## Calculated distance to the site's neighbours and density of states near the Fermi level for point defects in crystals that contain indium

The following table contains calculated values: the distance to the site's neighbours and density of states near the Fermi level of 12 point defects in crystals that contain indium, obtained with PBE in VASP.

```
crystal   crystal structure                                             defect  mean distance to neighbours (Å)  DOS within 0.4 eV of the Fermi level (states/eV per atom)
InCu3O2                R-3m                          P-doped, cell of 24 atoms                           2.1731                                                       0.15
InAlSb2                Pmm2                         Hf-doped, cell of 32 atoms                           3.1218                                                       0.45
InN               rock salt                         Mn-doped, cell of 32 atoms                           2.2577                                                       0.10
InBi                 P4/nmm  12.5% Sn, +0.5% biaxial strain in the (001) plane                           3.2315                                                       0.43
GaInTe2                R-3m                                           12.5% As                           2.8593                                                       0.37
LiInAg2             Heusler                         Mg-doped, cell of 32 atoms                           2.9585                                                       0.29
BaIn4Si3             P4/mmm                                           16.7% As                           3.0248                                                       0.45
LuInAu2             Heusler                                             25% Sc                           2.9384                                                       0.39
Ga2InBi3               P3m1                                             25% Sn                           2.9903                                                       0.25
Al5InAs6              P-3m1                                              5% Pb                           2.9459                                                       0.32
InBP2                   R3m                                             25% Zn                           2.3382                                                       0.14
In2Ag                I4/mcm                                           6.25% Cd                           3.4047                                                       0.39
```

As the distance to the site's neighbours increases, the density of states near the Fermi level mostly increases too. Not every pair follows this pattern. For Ga2InBi3 with 25% Sn the distance to the site's neighbours is 2.9903 Å and for GaInTe2 with 12.5% As it is 2.8593 Å, so Ga2InBi3 with 25% Sn has the larger distance to the site's neighbours, yet the density of states near the Fermi level of Ga2InBi3 with 25% Sn, 0.25 states/eV per atom, is lower than the 0.37 states/eV per atom of GaInTe2 with 12.5% As. The distance to the site's neighbours ranges from 2.1731 Å for P-doped InCu3O2 to 3.4047 Å for In2Ag with 6.25% Cd.